Calculated values of defect formation energy and outward shift of the neighbours for point defects in crystals that contain tin

The table below lists the defect formation energy and outward shift of the neighbours of 13 point defects in crystals that contain tin. All values were calculated with PBEsol in GPAW.

| crystal | crystal structure | defect | defect formation energy (eV) | mean outward shift of neighbours (Å) |
|---|---|---|---|---|
| Si4SnC5 | R3m | Sn-on-Si antisite (site 4 of 4), cell of 40 atoms | 2.533 | 0.17 |
| Si4GeSn3 | R3m | Sn-on-Si antisite (next to 4 Si), cell of 32 atoms | 0.022 | 0.16 |
| Sn3Se4S2 | – | Sn-on-Se antisite (site 2 of 2), sheet, cell of 27 atoms | 1.162 | 0.12 |
| FeRu2Sn | Heusler | Sn-on-Ru antisite, cell of 32 atoms | 1.919 | 0.10 |
| ZrSnS4 | Imma | Sn-on-S antisite (next to 2 Sn and 1 Zr), cell of 24 atoms | 0.042 | 0.09 |
| CsRbSnI6 | F-43m | Rb vacancy, cell of 35 atoms | 3.836 | 0.08 |
| ZnSnTeC | R3m | Sn-on-Zn antisite, cell of 28 atoms | 1.933 | 0.04 |
| Ta6GeSn | Pm-3 | Ta-on-Sn antisite, cell of 32 atoms | -0.293 | -0.03 |
| Si2Ge3Sn | P3m1 | Si-on-Ge antisite (next to 3 Si and 1 Sn), cell of 24 atoms | 0.100 | -0.04 |
| Si4Ge5Sn | Cm | Si-on-Ge antisite (site 3 of 5), cell of 30 atoms | -0.010 | -0.04 |
| Si5Ge6Sn | Pmm2 | Si vacancy (site 3 of 3), cell of 23 atoms | 2.488 | -0.21 |
| Ge7Sn | P3m1 | Ge vacancy (site 1 of 7), cell of 31 atoms | 2.151 | -0.32 |
| Si2GeSn | Pmm2 | Sn vacancy (site 1 of 2), cell of 23 atoms | 1.764 | -0.77 |

No clear trend links the outward shift of the neighbours to the defect formation energy here.

The defect energies are for neutral defects. They assume that atoms are exchanged with the pure elements.